Calculated effective electron mass and effective hole mass for crystals of space group I4mm

What follows is a table of 15 crystals of space group I4mm, each given with its effective electron mass and effective hole mass. None of these figures was measured: they come from calculations with PBE, carried out in VASP.

```
crystal       electron mass (mₑ)  hole mass (mₑ)
Sc2AlGa2N5                 0.234            0.37
MgPb4Se4S                  0.239            0.28
Li3AgBrCl3                 0.396            1.39
Ca4SbPO                    0.263            0.34
Sr2CaHf2O7                 0.515            1.39
Na6PbO5                    0.321            3.25
BaLaGaO4                   0.645            1.61
Ge5Te2SeS2                 0.204            0.16
BaLaInO4                   0.680            0.95
CaYScO4                    0.428            1.38
La3BiCl4O4                 0.777            2.20
Y4Br3ClO4                  0.597            1.03
Cs2InBiBr5Cl               0.200            0.11
SrScGaO4                   1.082            1.65
RbKMnF4                    0.517            1.24
```

The spread in effective hole mass is bounded by Cs2InBiBr5Cl, at 0.11 mₑ, and Na6PbO5, at 3.25 mₑ. Broadly speaking, effective hole mass and effective electron mass increase together in this table. The tendency does not hold everywhere. For Na6PbO5, the effective hole mass is 3.25 mₑ, above the 0.95 mₑ of BaLaInO4, but the effective electron mass of Na6PbO5, 0.321 mₑ, is smaller than that of BaLaInO4, 0.680 mₑ. Averaged over the 9 crystals that contain oxygen, the effective hole mass is 1.53 mₑ. For the remainder, the average is 0.59 mₑ. Whether all of these crystals can be prepared is not something these calculations can settle, and several of them have so far existed only in theory.